### Maximum atomic spin moment and maximum gap near the Fermi level of point defects in crystals that contain oxygen

Using VASP at the PBEsol level, we obtain the maximum atomic spin moment and maximum gap near the Fermi level for 9 point defects in crystals that contain oxygen. The table below summarizes them.

```
crystal     crystal structure                                            defect  max. spin moment of an atom (μB)  max. gap near the Fermi level (eV)
Na2SeO3                  P321        Na vacancy (site 2 of 3), cell of 35 atoms                              0.10                                 4.0
SrAu2O4                I4_1/a                      Sr vacancy, cell of 27 atoms                              0.13                                 1.4
ZnSnO3                    R32                      Zn vacancy, cell of 39 atoms                              0.20                                 1.2
MgZnCd2O4                  Pm        Cd vacancy (site 1 of 2), cell of 31 atoms                              0.23                                 0.7
SrCaTi2O6               I-42m                      Ti vacancy, cell of 39 atoms                              0.36                                 2.0
Na2Cu2TeO6               C2/m                        Ta-doped, cell of 44 atoms                              0.53                                 0.3
Na3BiO4                  Cmmm  6.25% N, −0.8% biaxial strain in the (001) plane                              0.53                                 0.6
BaSrTi2O6                Pmm2                        Fe-doped, cell of 40 atoms                              1.65                                 0.7
MgZnO2                   P3m1                        Mn-doped, cell of 36 atoms                              4.30                                 0.7
```

Crystals with a larger maximum gap near the Fermi level mostly have a smaller maximum atomic spin moment. Mn-doped MgZnO2 and Ta-doped Na2Cu2TeO6 depart from the trend. With a maximum gap near the Fermi level of 0.7 eV, Mn-doped MgZnO2 exceeds Ta-doped Na2Cu2TeO6 (0.3 eV), yet the maximum atomic spin moment of Mn-doped MgZnO2, 4.30 μB, is larger than that of Ta-doped Na2Cu2TeO6, 0.53 μB. Among these crystals, Mn-doped MgZnO2 has the largest maximum atomic spin moment, 4.30 μB, and the Na vacancy in Na2SeO3 the smallest, 0.10 μB.